The table below lists the density and volume per atom of 10 crystals of three elements, all calculated with PBE+D3(BJ) in VASP.

| crystal | density (g/cm³) | volume per atom (Å³) |
|---|---|---|
| BeHF (R3m) | 2.0 | 7.9 |
| Ga8Se3S5 (Pm) | 4.4 | 22.7 |
| CaSi2Se4 (P4/mmm) | 4.4 | 22.2 |
| Sr3SnO (Pm-3m) | 4.9 | 26.8 |
| BaSnF4 (P4/nmm) | 5.2 | 17.5 |
| SrAuSi3 (I4mm) | 6.5 | 18.9 |
| CsTa2S4 (P-6m2) | 7.0 | 21.2 |
| LaCuSb2 (P4/nmm) | 7.7 | 24.0 |
| PbTiO3 (cubic perovskite) | 8.2 | 12.2 |
| SnPb3O4 (Pmm2) | 8.5 | 19.5 |

Looking down the column, Sr3SnO has the largest volume per atom in the table (26.8 Å³), while BeHF has the smallest (7.9 Å³). Within this table, knowing the density of a crystal does not help to predict its volume per atom in any clear way. A useful relation: density = 1.6605 × (mean atomic mass in u) / (volume per atom in Å³), with the density in g/cm³.